### Outward shift of the neighbours and defect formation energy of point defects in crystals that contain oxygen

We calculated outward shift of the neighbours and defect formation energy for 15 point defects in crystals that contain oxygen. All values come from LDA calculations carried out in VASP 6.6.1.

```
crystal     crystal structure                                               defect  mean outward shift of neighbours (Å)  defect formation energy (eV)
ZnAl2O4                spinel                  Al-on-Zn antisite, cell of 28 atoms                                 -0.11                        -0.241
GePbO4                 Pmn2_1                         Pb vacancy, cell of 23 atoms                                  0.01                         9.337
MgGaInO4                  R3m                         Ga vacancy, cell of 27 atoms                                  0.14                         9.773
ZrTiPb2O6                P4mm           O vacancy (next to 1 Ti), cell of 29 atoms                                  0.18                         5.538
Ba2ZrTiO6               Fm-3m                         Zr vacancy, cell of 39 atoms                                  0.10                        16.162
Sr2MgWO6                 I4/m                         Mg vacancy, cell of 39 atoms                                  0.05                         9.983
ScAlO3                    R-3                          O vacancy, cell of 39 atoms                                 -0.01                         7.375
Zr3NbO8                  Pmm2           Zr vacancy (site 2 of 2), cell of 23 atoms                                  0.22                         9.061
K2TaNbO6               P4/mmm           O vacancy (next to 2 Ta), cell of 29 atoms                                  0.15                         6.208
Al2CoO4                spinel                         Co vacancy, cell of 27 atoms                                  0.06                         1.935
Ba2CaWO6                 I4/m                         Ba vacancy, cell of 29 atoms                                  0.09                         9.515
Bi2TeO2                I4/mmm                         Bi vacancy, cell of 24 atoms                                  0.18                         3.204
Mg2AlGa3O8               Imm2                         Mg vacancy, cell of 27 atoms                                  0.09                         9.463
WO3                 ReO3 type                          W vacancy, cell of 31 atoms                                  0.01                        19.601
ZrHfO4                 P2_1/c  O vacancy (next to 2 Hf and 1 Zr), cell of 35 atoms                                  0.01                         7.530
```

Of all the entries, the Zr vacancy in Zr3NbO8 reaches the largest outward shift of the neighbours and the Al-on-Zn antisite in ZnAl2O4 the smallest, with 0.22 Å and -0.11 Å respectively. Knowing the defect formation energy of a crystal in this set says little about its outward shift of the neighbours. All defects considered here are neutral. Their energies refer to atoms exchanged with the pure elements.